### The formation energy and mean nearest-neighbour distance of crystals of space group Cm that contain carbon

This table covers 8 crystals of space group Cm that contain carbon. Its columns show the formation energy and mean nearest-neighbour distance. Each value is the result of a calculation with PBE, done in GPAW 26.7.0.

| crystal | formation energy (eV/atom) | mean nearest-neighbour distance (Å) |
|---|---|---|
| Ge7Pb3C2 | 0.5486 | 2.3298 |
| Ge3Sn5C2 | 0.5376 | 2.3446 |
| Ge7Sn3C2 | 0.4601 | 2.3132 |
| In6TeC3S2 | 0.3094 | 2.3237 |
| Si6Sn5C | 0.2840 | 2.3562 |
| Al8Si3C3 | 0.1597 | 2.1556 |
| Ta2NbV2C5 | −0.5525 | 2.1237 |
| HfNb5C5 | −0.7640 | 2.1469 |

At the top for mean nearest-neighbour distance stands Si6Sn5C, with 2.3562 Å. At the bottom stands Ta2NbV2C5, with 2.1237 Å. Crystals with a larger mean nearest-neighbour distance mostly have a higher formation energy as well. The rule is not strict, though. The tendency does not hold for Si6Sn5C and Ge7Pb3C2. With 2.3562 Å against 2.3298 Å, Si6Sn5C has the larger mean nearest-neighbour distance, but with 0.2840 eV/atom against 0.5486 eV/atom, its formation energy is lower. Compare Al8Si3C3 and HfNb5C5. Their mean nearest-neighbour distance barely differs: 2.1556 Å against 2.1469 Å. Their formation energy does: 0.1597 eV/atom against −0.7640 eV/atom.